For 9 crystals that contain lithium, the table gives Poisson's ratio, volume per atom and elastic constant C33. The values come from MACE-MPA-0 calculations that I run in MACE 0.3.16.

<table>
<tr><th>crystal</th><th>structure</th><th>Poisson's ratio</th><th>volume per atom (Å³)</th><th>C33 (GPa)</th></tr>
<tr><td>RbLiBi2O6</td><td>R3</td><td>0.23</td><td>14.942</td><td>111</td></tr>
<tr><td>LiLa2ZnTl2</td><td>P-6m2</td><td>0.24</td><td>26.104</td><td>42</td></tr>
<tr><td>LiAlPb2O6</td><td>P-31m</td><td>0.30</td><td>11.857</td><td>228</td></tr>
<tr><td>NaLiIr2O6</td><td>R3</td><td>0.33</td><td>10.662</td><td>167</td></tr>
<tr><td>LiHgAs3O6</td><td>R3</td><td>0.34</td><td>19.711</td><td>52</td></tr>
<tr><td>LiAgIr2O6</td><td>R3</td><td>0.35</td><td>10.972</td><td>164</td></tr>
<tr><td>LiZn7</td><td>P-6m2</td><td>0.36</td><td>14.704</td><td>78</td></tr>
<tr><td>LiAl7</td><td>P-6m2</td><td>0.39</td><td>16.429</td><td>103</td></tr>
<tr><td>LiY3Se2S3</td><td>P-62m</td><td>0.44</td><td>35.795</td><td>55</td></tr>
</table>

The elastic constant C33 is highest for LiAlPb2O6, at 228 GPa, and lowest for LiLa2ZnTl2, at 42 GPa. On the whole, the elastic constant C33 falls as the volume per atom rises: where the volume per atom is larger, the elastic constant C33 tends to be lower. Against this tendency, RbLiBi2O6 has a larger volume per atom than LiZn7 (14.942 Å³ against 14.704 Å³) and yet a higher elastic constant C33 (111 GPa against 78 GPa). The mean elastic constant C33 is 144 GPa among the crystals that contain oxygen (there are 5) and 70 GPa among the others. Calculations of this kind cannot show that all of these crystals can be made. Some of them exist only on paper.